The minimum direct gap, density and volume per atom of 6 crystals that contain iridium are given in the table. All of them were obtained from calculations with r2SCAN in VASP.

```
crystal                minimum direct gap (eV)  density (g/cm³)  volume per atom (Å³)
TiIrSb (half-Heusler)                     1.95           10.384                 19.29
Ga3Ir (P4_2/mnm)                          0.18            9.467                 17.60
IrAs2 (P2_1/c)                            1.18           10.713                 17.67
IrSbTe (P2_13)                            1.34           10.944                 22.33
LiIrS2 (P-3m1)                            1.57            6.892                 15.86
TiIrAs (half-Heusler)                     1.12           10.161                 17.16
```

IrSbTe has the largest volume per atom in the table, at 22.33 Å³. The smallest volume per atom belongs to LiIrS2, at 15.86 Å³. As a rough guide, the crystals whose density is higher are mostly also the ones whose volume per atom is larger. An example that does not fit is IrAs2, whose density of 10.713 g/cm³ is higher than the 10.384 g/cm³ of TiIrSb, while its volume per atom, at 17.67 Å³, is smaller than the 19.29 Å³ of TiIrSb. The density follows directly from two numbers: the mean atomic mass and the volume per atom. Divide the first by the second, using u and Å³, and multiply by 1.6605 for g/cm³.